# Minimum direct gaps, computed for crystals of two elements

The following table gives minimum direct gaps for 16 crystals of two elements, as calculated by FLEUR MaX-R8.1 at the PBE level. The calculations use structures previously relaxed with PBEsol. Unlike the other columns, mean atomic mass does not come from the calculations but from the formula.

```
crystal,structure,mean atomic mass (u),minimum direct gap (eV)
SrI2,fluorite,113.8,3.07
PtS,P4_2/mmc,113.6,0.55
CsCl,CsCl type,84.2,5.36
Cu2Se,R-3m,68.7,0.63
Rb2O,antifluorite,62.3,2.25
Sn3N4,P6_3/m,58.9,0.17
BaO2,I4/mmm,56.4,2.26
AlAs,wurtzite,51.0,1.77
Si2Ge,Imma,42.9,0.94
BAs,wurtzite,42.9,2.18
Si3Ge,Pmn2_1,39.2,0.64
Si3Ge,P3m1,39.2,0.67
Na2O,antifluorite,20.7,2.03
AlN,WC type,20.5,1.61
SiO2,I4_1/amd,20.0,6.80
LiO,P6_3/mmc,11.5,2.25
```

No clear dependence of minimum direct gap on mean atomic mass is apparent in these data. For the 3 entries that contain germanium, the mean minimum direct gap is 0.75 eV. It is 2.38 eV for all other entries. The largest value of minimum direct gap belongs to SiO2 (6.80 eV), the smallest to Sn3N4 (0.17 eV).